### Crystals of space group R3m that contain tellurium: lattice parameter c, mean nearest-neighbour distance and elastic constant C44

This table gives calculated lattice parameter c, mean nearest-neighbour distance and elastic constant C44 of 6 crystals of space group R3m that contain tellurium. The calculations were done with rev-vdW-DF2 in VASP 6.6.1.

| crystal | c (Å) | mean nearest-neighbour distance (Å) | C44 (GPa) |
|---|---|---|---|
| Al2TeSe | 25.212 | 2.57 | 8.35 |
| Ga2TeSe | 24.579 | 2.52 | 8.68 |
| WTe2 | 21.284 | 2.74 | 16.94 |
| GeSnTeS | 21.105 | 2.81 | 32.01 |
| In2TeSe | 25.735 | 2.77 | 8.96 |
| BiSbTe3 | 30.548 | 3.09 | 29.57 |

Most crystals with a higher elastic constant C44 also have a larger mean nearest-neighbour distance, with some exceptions. Compare Ga2TeSe and Al2TeSe. With 8.68 GPa, the elastic constant C44 of Ga2TeSe is higher than the 8.35 GPa of Al2TeSe, yet its mean nearest-neighbour distance, 2.52 Å, is smaller than 2.57 Å. The series Al2TeSe 8.35 GPa, Ga2TeSe 8.68 GPa, In2TeSe 8.96 GPa replaces one element by the one below it in its group, and the elastic constant C44 increases every time. The elastic constant C44 ranges from 8.35 GPa for Al2TeSe to 32.01 GPa for GeSnTeS. The mean elastic constant C44 is 8.66 GPa among the 3 crystals that contain selenium and 26.17 GPa among the others.